**Computed electron mean free path at 300 K and maximum zone-centre phonon frequency without LO shift for a set of crystals of the NiAs type**

For 13 crystals of the NiAs type, the electron mean free path at 300 K and maximum zone-centre phonon frequency without LO shift were calculated with PBEsol in the unnamed plane-wave code and are given in the table.

```
crystal,electron mean free path at 300 K (nm),"max. phonon at Γ, no LO shift (cm⁻¹)"
NiTe,6.1,216
CoTe,6.0,244
PtSn,14.2,191
AuSn,10.4,163
TiS,5.2,362
CuSn,17.0,239
PdSn,9.7,223
HfN,10.1,661
PtSb,6.7,188
NiSb,12.0,266
ZrTe,12.5,201
ZrS,8.6,342
NiSn,14.9,262
```

The highest maximum zone-centre phonon frequency without LO shift in the table belongs to HfN (661 cm⁻¹), the lowest to AuSn (163 cm⁻¹). In this table, maximum zone-centre phonon frequency without LO shift and electron mean free path at 300 K show no clear relation.

In the series NiSn 262 cm⁻¹, PdSn 223 cm⁻¹, PtSn 191 cm⁻¹, the maximum zone-centre phonon frequency without LO shift decreases at every step down the group. PtSn (maximum zone-centre phonon frequency without LO shift 191 cm⁻¹) and PtSb (maximum zone-centre phonon frequency without LO shift 188 cm⁻¹) are close in maximum zone-centre phonon frequency without LO shift but differ clearly in electron mean free path at 300 K, 14.2 nm against 6.7 nm.